# Density, elastic constant C11 and elastic constant C12 of crystals that contain gold

This table gives calculated values of the density, elastic constant C11 and elastic constant C12 for 10 crystals that contain gold, obtained with LDA in GPAW.

```
crystal	density (g/cm³)	C11 (GPa)	C12 (GPa)
Li2AgAu (Heusler)	9.42	73	68.7
Li2GaAu (F-43m)	8.27	96	70.3
AgAu2Sn (P-6m2)	12.53	100	112.0
Li2AuPd (Heusler)	10.21	103	88.7
Ba2AgAuBi2 (P-6m2)	8.96	107	49.9
Au2O (Pn-3m)	13.29	134	130.5
CdAu (CsCl type)	14.52	135	134.0
CdAu3 (Cu3Au type)	17.02	185	155.6
VAu3 (Cu3Au type)	16.29	195	171.8
CuAu3 (Cu3Au type)	17.49	224	176.3
```

Of the crystals listed, CuAu3 has the highest density, 17.49 g/cm³, and Li2GaAu has the lowest, 8.27 g/cm³. With some exceptions, the crystals with higher elastic constants C12 are also those with higher densities.

Compare Li2GaAu (elastic constant C12 70.3 GPa, density 8.27 g/cm³) with Li2AgAu (elastic constant C12 68.7 GPa, density 9.42 g/cm³). The elastic constant C12 is higher for Li2GaAu, but the density is lower, contrary to the tendency. Of the crystals in the table, 3 contain lithium. Their mean density is 9.30 g/cm³, against 14.30 g/cm³ for the remaining crystals.